The table below lists the lattice parameter c, lattice parameter b and net spin moment per atom outside the frozen 4f shells of 8 crystals of space group Ibam that contain tin, calculated with PBE in VASP.

\begin{tabular}{lrrr}
\hline
crystal & c (Å) & b (Å) & net moment per atom, without frozen 4f (μB) \\
\hline
Er2Ni3Sn5 & 6.339 & 12.54 & 0.000 \\
Nd2Mn3Ge3Sn2 & 6.098 & 12.73 & 0.169 \\
Er2Fe3Sn5 & 6.087 & 13.27 & 0.401 \\
Er2Fe2CoSn5 & 6.133 & 13.06 & 0.262 \\
Dy2Ni3Pt2Sn3 & 5.963 & 11.44 & 0.000 \\
Pr2Mn3Sn5 & 6.379 & 13.50 & 0.184 \\
Dy2Co3Si3Sn2 & 5.651 & 12.13 & 0.041 \\
Er2Fe2RhSn5 & 6.185 & 13.21 & 0.268 \\
\hline
\end{tabular}

Crystals with a larger net spin moment per atom outside the frozen 4f shells tend to have a larger lattice parameter b as well, although the trend is not perfect. Er2Fe2RhSn5 and Pr2Mn3Sn5 go against this tendency. The net spin moment per atom outside the frozen 4f shells is larger for Er2Fe2RhSn5 (0.268 μB) than for Pr2Mn3Sn5 (0.184 μB), whereas the lattice parameter b of Er2Fe2RhSn5, 13.21 Å, is smaller than that of Pr2Mn3Sn5, 13.50 Å. For the 3 crystals that contain iron, the mean net spin moment per atom outside the frozen 4f shells comes to 0.310 μB. For all other crystals it is 0.079 μB.